Here are minimum direct gaps for 8 crystals that contain oxygen. None of these are measured. They were calculated with PBE in CP2K 2026.2. The structures used here come from an earlier relaxation with PBEsol. The mean atomic mass is not a calculated result. It follows from the formula.

```json
[
  {"crystal": "CuRhO2", "structure": "R-3m", "minimum direct gap (eV)": 1.1, "mean atomic mass (u)": 50},
  {"crystal": "WSi3O8", "structure": "C2", "minimum direct gap (eV)": 1.4, "mean atomic mass (u)": 33},
  {"crystal": "SnO2", "structure": "P6_422", "minimum direct gap (eV)": 2.0, "mean atomic mass (u)": 50},
  {"crystal": "LiSn2BiO6", "structure": "R3", "minimum direct gap (eV)": 2.6, "mean atomic mass (u)": 55},
  {"crystal": "Nb2O5", "structure": "C2/c", "minimum direct gap (eV)": 2.7, "mean atomic mass (u)": 38},
  {"crystal": "YScAl2O6", "structure": "P2_1/c", "minimum direct gap (eV)": 3.3, "mean atomic mass (u)": 28},
  {"crystal": "LaScHf2O7", "structure": "C2", "minimum direct gap (eV)": 4.6, "mean atomic mass (u)": 59},
  {"crystal": "ScGaP2O8", "structure": "P-4", "minimum direct gap (eV)": 5.0, "mean atomic mass (u)": 25}
]
```

In this table, mean atomic mass and minimum direct gap show no clear relation. The largest minimum direct gap in the table belongs to ScGaP2O8. The smallest belongs to CuRhO2. Consider the 3 crystals that contain scandium. On average their minimum direct gap is 4.3 eV. The remaining crystals average 2.0 eV.